Calculated density of states near the Fermi level, work function and mean nearest-neighbour distance for films with (010) faces that contain molybdenum

The following 10 films with (010) faces that contain molybdenum were calculated with PBEsol in VASP, and the table reports their density of states near the Fermi level, work function and mean nearest-neighbour distance.

| crystal | crystal structure | film | DOS within 0.2 eV of the Fermi level (states/eV per atom) | work function (eV) | mean nearest-neighbour distance (Å) |
|---|---|---|---|---|---|
| Al4RuMo(010) | Cmmm | 4.2 Å | 0.16 | 3.47 | 2.572 |
| TiTaMo2(010) | Imm2 | 4.4 Å | 1.36 | 4.50 | 2.567 |
| TiMoP2(010) | Imm2 | 8.2 Å | 0.68 | 4.63 | 2.404 |
| Fe2Co3Mo(010) | – | 12 Å, Mo at the surface | 1.25 | 4.67 | 2.405 |
| MnMo(010) | Cmmm | 8.5 Å | 1.14 | 4.70 | 2.540 |
| TiMo(010) | Cmmm | 9.2 Å | 1.12 | 4.72 | 2.642 |
| TaWMo(010) | Fmm2 | 11.3 Å | 0.74 | 4.75 | 2.707 |
| TaW2Mo(010) | Cmm2 | 6.8 Å | 0.95 | 4.84 | 2.703 |
| Ta2W3Mo(010) | Cmm2 | 9.1 Å | 0.74 | 4.84 | 2.705 |
| W2Mo3(010) | Fmmm | 6.7 Å | 0.99 | 4.88 | 2.655 |

Among the crystals listed, TaWMo(010) has the largest mean nearest-neighbour distance, at 2.707 Å, while TiMoP2(010) has the smallest, at 2.404 Å. In general, the work function rises with the mean nearest-neighbour distance, though not in every case.

A case that does not fit is the comparison of Al4RuMo(010) (mean nearest-neighbour distance 2.572 Å, work function 3.47 eV) with Fe2Co3Mo(010) (mean nearest-neighbour distance 2.405 Å, work function 4.67 eV), where the larger mean nearest-neighbour distance is accompanied by a smaller work function. For Al4RuMo(010) the mean nearest-neighbour distance is 2.572 Å and the work function 3.47 eV. For TiTaMo2(010) the values are 2.567 Å and 4.50 eV, so only the work function differs appreciably.